Effective hole mass and effective electron mass for a set of crystals of space group P3m1

The values in the table below are the effective hole mass and effective electron mass of 8 crystals of space group P3m1, calculated with PBEsol using VASP. Before these calculations, the structures were relaxed with PBE. The column with the mean atomic mass needs no calculation, as it is fixed by the formula.

| crystal | hole mass (mₑ) | mean atomic mass (u) | electron mass (mₑ) |
|---|---|---|---|
| SiC | 0.56 | 20 | 0.35 |
| Si4GeC5 | 0.55 | 25 | 0.34 |
| Al3InB2N6 | 0.71 | 25 | 0.48 |
| LaSc2BiO6 | 1.58 | 53 | 0.60 |
| MgZn2Se3 | 0.32 | 65 | 0.11 |
| Mg2Cd4Se5S | 0.32 | 77 | 0.11 |
| CdPbS2 | 0.77 | 96 | 0.41 |
| HgPbS2 | 0.70 | 118 | 0.17 |

The effective electron mass and the effective hole mass broadly go together here, so that a larger effective electron mass usually comes with a larger effective hole mass. SiC and HgPbS2 go against the trend. With an effective electron mass of 0.35 mₑ, SiC lies above HgPbS2 at 0.17 mₑ, while its effective hole mass is smaller, at 0.56 mₑ against 0.70 mₑ.